## The density, band gap and volume per atom of crystals that contain aluminium

The following table contains the density, band gap and volume per atom of 12 crystals that contain aluminium. These values were obtained by calculation with HSE06, run in VASP. The mean atomic mass was determined from the chemical formula and not from the calculations.

| crystal | structure | mean atomic mass (u) | density (g/cm³) | band gap (eV) | volume per atom (Å³) |
|---|---|---|---|---|---|
| AlN | wurtzite | 20.49 | 3.29 | 5.6 | 10.4 |
| AlN | rock salt | 20.49 | 4.16 | 6.1 | 8.2 |
| TiAl3 | I4/mmm | 32.20 | 3.42 | 0.0 | 15.6 |
| Al2GaP3 | Imm2 | 36.10 | 2.93 | 2.3 | 20.5 |
| Al2GaP3 | I-4m2 | 36.10 | 2.93 | 2.3 | 20.5 |
| AlAs | wurtzite | 50.95 | 3.70 | 2.4 | 22.9 |
| GaAl3As4 | Pmm2 | 56.29 | 4.09 | 2.1 | 22.9 |
| GaAl3As4 | Amm2 | 56.29 | 4.09 | 2.0 | 22.9 |
| Al7InAs8 | F-43m | 56.44 | 3.98 | 2.1 | 23.5 |
| GaAlAs2 | P-4m2 | 61.64 | 4.48 | 1.9 | 22.8 |
| GaAlAs2 | P4/mmm | 61.64 | 5.50 | 0.0 | 18.6 |
| Al2InAs3 | Imm2 | 65.59 | 4.44 | 1.9 | 24.6 |

The table showed a tendency for the mean atomic mass to be higher in crystals where the density was higher. One exception was AlN (rock salt), whose density of 4.16 g/cm³ was higher than the 3.70 g/cm³ of AlAs, while its mean atomic mass, 20.49 u, was lower than that of AlAs, 50.95 u.

The lower density of AlAs compared with AlN (rock salt) came from packing, not mass. Its atoms took up more room (22.9 Å³ against 8.2 Å³), while their mean mass was in fact the higher. Splitting the table gave a mean density of 4.33 g/cm³ for the 7 crystals that contain arsenic and of 3.35 g/cm³ for the others. Although their density was almost identical, 4.16 g/cm³ for AlN (rock salt) and 4.09 g/cm³ for GaAl3As4 (Amm2), the two differed clearly in mean atomic mass, with 20.49 u against 56.29 u.